## Volume per atom and density of crystals that contain fluorine

The values in the following table, the volume per atom and density of 10 crystals that contain fluorine, were obtained from CHGNet 0.3.0 calculations in the chgnet package. The column with the mean atomic mass comes from the formula of each crystal, not from the calculations.

```
crystal             structure  volume per atom (Å³)  mean atomic mass (u)  density (g/cm³)
RbHgF3       cubic perovskite                  19.7                 68.61              5.8
CsPbF3       cubic perovskite                  23.7                 79.42              5.6
NiSnPF                 P4/mmm                  17.0                 56.84              5.6
Pd4S5F3                  Imm2                  18.9                 53.58              4.7
Cs2NaInF6               Fm-3m                  18.6                 51.76              4.6
Cs2RbInF6               Fm-3m                  22.4                 58.01              4.3
Cs2KInF6                Fm-3m                  21.0                 53.37              4.2
Cd3Br2Cl2F2              Fmmm                  30.2                 67.33              3.7
MgMoF6                    R-3                  14.5                 29.28              3.3
K2SeOF4                  Cmcm                  17.1                 31.14              3.0
```

Among these crystals, MgMoF6 has the smallest volume per atom, 14.5 Å³, and Cd3Br2Cl2F2 the largest, 30.2 Å³. On the whole, the volume per atom is larger where the mean atomic mass is higher, although the rule is not strict. Not every pair fits, however. Compared with Cs2RbInF6, RbHgF3 has the higher mean atomic mass, 68.61 u against 58.01 u, and still its volume per atom of 19.7 Å³ is smaller than the 22.4 Å³ of Cs2RbInF6. The same departure appears when NiSnPF is set against Cs2NaInF6, since NiSnPF has the higher mean atomic mass of the two (56.84 u versus 51.76 u) while its volume per atom is smaller, at 17.0 Å³ as opposed to 18.6 Å³.